### Mean nearest-neighbour distance, density and band gap for crystals of three elements: calculated values

For 10 crystals of three elements, we calculated mean nearest-neighbour distance, density and band gap with r2SCAN as implemented in VASP, and the results are collected below. The mean atomic mass column is not a result of the calculations but follows from the formula.

```json
[
  {"crystal": "AlPO4 (P2_1)", "mean nearest-neighbour distance (Å)": 1.554, "density (g/cm³)": 2.2, "mean atomic mass (u)": 20.33, "band gap (eV)": 6.302},
  {"crystal": "ZrSiO4 (P4/nbm)", "mean nearest-neighbour distance (Å)": 1.753, "density (g/cm³)": 5.2, "mean atomic mass (u)": 30.55, "band gap (eV)": 3.830},
  {"crystal": "CuAsO (Pnma)", "mean nearest-neighbour distance (Å)": 1.879, "density (g/cm³)": 5.8, "mean atomic mass (u)": 51.49, "band gap (eV)": 0.000},
  {"crystal": "TaTlF8 (Amm2)", "mean nearest-neighbour distance (Å)": 1.993, "density (g/cm³)": 6.6, "mean atomic mass (u)": 53.73, "band gap (eV)": 2.155},
  {"crystal": "KBiO3 (cubic perovskite)", "mean nearest-neighbour distance (Å)": 2.274, "density (g/cm³)": 6.6, "mean atomic mass (u)": 59.21, "band gap (eV)": 0.000},
  {"crystal": "Co8SiGe3 (P-6m2)", "mean nearest-neighbour distance (Å)": 2.322, "density (g/cm³)": 9.0, "mean atomic mass (u)": 59.79, "band gap (eV)": 0.000},
  {"crystal": "ZnIn2S4 (spinel)", "mean nearest-neighbour distance (Å)": 2.447, "density (g/cm³)": 4.7, "mean atomic mass (u)": 60.47, "band gap (eV)": 1.873},
  {"crystal": "Sr3Ga2Se6 (I4/mmm)", "mean nearest-neighbour distance (Å)": 2.647, "density (g/cm³)": 4.8, "mean atomic mass (u)": 79.65, "band gap (eV)": 0.000},
  {"crystal": "Cd2TeSe (P4/mmm)", "mean nearest-neighbour distance (Å)": 2.952, "density (g/cm³)": 7.0, "mean atomic mass (u)": 107.85, "band gap (eV)": 0.000},
  {"crystal": "Pt8SiGe3 (P-6m2)", "mean nearest-neighbour distance (Å)": 2.517, "density (g/cm³)": 16.0, "mean atomic mass (u)": 150.55, "band gap (eV)": 0.000}
]
```

The mean nearest-neighbour distance runs from 1.554 Å for AlPO4 up to 2.952 Å for Cd2TeSe. If you compare crystals two at a time, the one with the higher mean atomic mass mostly also has the larger mean nearest-neighbour distance. Look at Pt8SiGe3 and Sr3Ga2Se6 to see that the rule is not strict: Pt8SiGe3 has a higher mean atomic mass (150.55 u against 79.65 u), but a smaller mean nearest-neighbour distance (2.517 Å against 2.647 Å).